# Calculated values of elastic constant C44 and volume per atom for crystals that contain copper

I computed the elastic constant C44 and volume per atom of 8 crystals that contain copper at the MACE-MPA-0 level with MACE 0.3.16, and the table below summarizes the values.

```json
[
  {"crystal": "Cu3AgPd2Sn2 (R3m)", "C44 (GPa)": 10.8, "volume per atom (Å³)": 16.0},
  {"crystal": "InCuO (P4_322)", "C44 (GPa)": 11.7, "volume per atom (Å³)": 17.6},
  {"crystal": "LaYCu2Te2O2 (P4mm)", "C44 (GPa)": 17.6, "volume per atom (Å³)": 19.7},
  {"crystal": "CoCu2Ag3Sn6 (P-3m1)", "C44 (GPa)": 27.3, "volume per atom (Å³)": 21.1},
  {"crystal": "Al3CuAg (R3m)", "C44 (GPa)": 32.3, "volume per atom (Å³)": 15.7},
  {"crystal": "CuAgPt2 (P4/mmm)", "C44 (GPa)": 64.1, "volume per atom (Å³)": 15.3},
  {"crystal": "Ti2CuAg (P4mm)", "C44 (GPa)": 76.7, "volume per atom (Å³)": 15.9},
  {"crystal": "Ni2CuSn (F-43m)", "C44 (GPa)": 87.3, "volume per atom (Å³)": 13.4}
]
```

I obtain the highest elastic constant C44 for Ni2CuSn, with 87.3 GPa, and the lowest for Cu3AgPd2Sn2, with 10.8 GPa. The elastic constant C44 and the volume per atom mostly move in opposite directions in this table: a higher elastic constant C44 usually goes with a smaller volume per atom. For CoCu2Ag3Sn6 and Cu3AgPd2Sn2, the trend is reversed: CoCu2Ag3Sn6 has the higher elastic constant C44 of the two (27.3 GPa and 10.8 GPa), but the volume per atom of CoCu2Ag3Sn6 (21.1 Å³) is larger than that of Cu3AgPd2Sn2 (16.0 Å³).